Vanadium-doped crystals and their distance to the site's neighbours and substitution energy

The table below lists the distance to the site's neighbours and substitution energy of 12 vanadium-doped crystals, as calculated with PET-OMat-S in UPET 0.3.1.

| crystal | crystal structure | defect | mean distance to neighbours (Å) | substitution energy (eV) |
|---|---|---|---|---|
| ScTe | NiAs type | V-doped, +1% biaxial strain in the (0001) plane, cell of 36 atoms | 2.86 | 2.051 |
| Zr2Ti3N5 | R-3m | V-doped, cell of 40 atoms | 2.15 | 1.602 |
| ZrTi4N5 | I4/m | V-doped, cell of 40 atoms | 2.16 | 1.542 |
| ZrTiSi2 | Pmn2_1 | V-doped, cell of 32 atoms | 2.62 | 0.915 |
| Mg3WN4 | Pmn2_1 | V-doped, cell of 32 atoms | 1.83 | 0.836 |
| TiAl | P-3m1 | V-doped, cell of 36 atoms | 2.85 | 0.463 |
| TiSiC2 | P3m1 | V-doped, cell of 36 atoms | 1.92 | 0.326 |
| Nb | bcc | V-doped, cell of 32 atoms | 2.83 | 0.280 |
| Ta | bcc | V-doped, cell of 32 atoms | 2.81 | 0.202 |
| TiAl6Mo | C2/m | V-doped, cell of 48 atoms | 2.78 | 0.086 |
| WS2 | – | V-doped, sheet, cell of 36 atoms | 2.37 | -0.440 |
| Si3Ge3N8 | Cc | V-doped, cell of 28 atoms | 1.86 | -0.800 |

For this set, the substitution energy and the distance to the site's neighbours appear to be unrelated.

The energies listed are for neutral defects, where atoms are exchanged with the pure elements.